Crystals that contain aluminium: mean nearest-neighbour distances

The values in the following table are the mean nearest-neighbour distances of 15 crystals that contain aluminium. I obtained them from CHGNet 0.3.0 calculations carried out in the chgnet package. The mean atomic mass in the table is not a result of the calculations. It follows directly from the formula.

<table>
<tr><th>crystal</th><th>structure</th><th>mean atomic mass (u)</th><th>mean nearest-neighbour distance (Å)</th></tr>
<tr><td>Al2B3N5</td><td>R3m</td><td>16</td><td>1.62</td></tr>
<tr><td>ScAl7N8</td><td>P3m1</td><td>22</td><td>1.91</td></tr>
<tr><td>GaAl3N4</td><td>P-4m2</td><td>26</td><td>1.91</td></tr>
<tr><td>YAl7N8</td><td>P3m1</td><td>24</td><td>1.91</td></tr>
<tr><td>Mn2AlB2</td><td>Cmmm</td><td>32</td><td>2.01</td></tr>
<tr><td>AlIn3N4</td><td>Pm</td><td>53</td><td>2.04</td></tr>
<tr><td>YAlBi2O6</td><td>P4/mmm</td><td>63</td><td>2.11</td></tr>
<tr><td>Sc3AlN4</td><td>R-3m</td><td>27</td><td>2.19</td></tr>
<tr><td>AlGa3P4</td><td>P-43m</td><td>45</td><td>2.38</td></tr>
<tr><td>GaAlP2</td><td>P3m1</td><td>40</td><td>2.38</td></tr>
<tr><td>Al2GaInP4</td><td>P-42m</td><td>45</td><td>2.40</td></tr>
<tr><td>Mn2AlAs</td><td>P2_1</td><td>53</td><td>2.40</td></tr>
<tr><td>Al3Cu2</td><td>P-3m1</td><td>42</td><td>2.50</td></tr>
<tr><td>LiAl2Rh</td><td>Heusler</td><td>41</td><td>2.61</td></tr>
<tr><td>GaAlSb2</td><td>P-4m2</td><td>85</td><td>2.68</td></tr>
</table>

On the whole, the mean atomic mass is higher where the mean nearest-neighbour distance is larger. The mean atomic mass of LiAl2Rh is lower than that of YAlBi2O6 (41 u against 63 u), even though LiAl2Rh has the larger mean nearest-neighbour distance (2.61 Å against 2.11 Å). No crystal here exceeds the mean nearest-neighbour distance of GaAlSb2, which is 2.68 Å, and none falls below that of Al2B3N5, which is 1.62 Å.